Crystals of space group P3m1: degree of spin polarisation near the Fermi level and maximum atomic spin moment

Calculations with r2SCAN, run in VASP, supplied the degree of spin polarisation near the Fermi level and maximum atomic spin moment of the 13 crystals of space group P3m1 collected in the table below. These calculations started from structures already relaxed with PBEsol. The mean atomic mass shown alongside follows from the formula alone and is not a calculated result.

| crystal | mean atomic mass (u) | degree of spin polarisation (%) | max. spin moment of an atom (μB) |
|---|---|---|---|
| EuZn2AsP | 77.7 | 97.51 | 6.5 |
| Co3Ni2Pd | 66.8 | 67.67 | 2.0 |
| Co3Cu2Pd | 68.4 | 52.32 | 2.0 |
| Co2NiIr | 92.2 | 47.62 | 1.9 |
| VMoN2 | 43.7 | 47.33 | 0.7 |
| CrCdTeS | 81.0 | 36.32 | 3.6 |
| MnCoTeSe | 80.1 | 34.95 | 4.1 |
| ZrHfVS6 | 57.0 | 33.10 | 1.8 |
| CoNiSn | 78.8 | 30.70 | 1.4 |
| HfCrC | 80.8 | 23.77 | 1.9 |
| In2CoNi2 | 81.2 | 19.19 | 1.8 |
| TiNbCrN3 | 39.1 | 13.21 | 2.6 |
| MnSnBiN | 99.2 | 6.49 | 4.1 |

Knowing the maximum atomic spin moment of a crystal here says little about its mean atomic mass, as the two do not follow each other in any clear way.